## Summary of effective electron mass, mean nearest-neighbour distance and band gap in crystals that contain oxygen

Using SIESTA with BLYP+D3, we computed effective electron mass, mean nearest-neighbour distance and band gap for 9 crystals that contain oxygen. The values follow. The mean atomic mass is taken from the formula rather than computed.

```
crystal,structure,electron mass (mₑ),mean atomic mass (u),mean nearest-neighbour distance (Å),band gap (eV)
SiGeSnO6,P1,0.46,35.05,1.74,2.45
Mg3ZnSO3,Amm2,0.26,27.29,2.19,1.14
MgZn3O4,Pmm2,0.22,35.56,2.00,1.43
CaZn2CdO4,Amm2,0.22,43.41,2.06,0.98
Mg3ZnS2O2,Cmmm,0.32,29.30,2.27,2.07
Rb2K2Br2O,I4/mmm,0.37,60.71,2.98,0.92
Mg3ZnO4,Cmmm,0.31,25.29,2.11,3.44
Si2GeO6,C2,0.56,24.98,1.66,4.27
Al2GaInO6,R3,0.28,33.45,1.94,2.82
```

Broadly, a crystal with a larger mean nearest-neighbour distance has a smaller band gap. An exception: Mg3ZnS2O2 has the larger mean nearest-neighbour distance (2.27 Å against 2.06 Å for CaZn2CdO4) but a larger band gap (2.07 eV against 0.98 eV). With 2.98 Å, Rb2K2Br2O tops the table in mean nearest-neighbour distance. At the bottom is Si2GeO6, with 1.66 Å.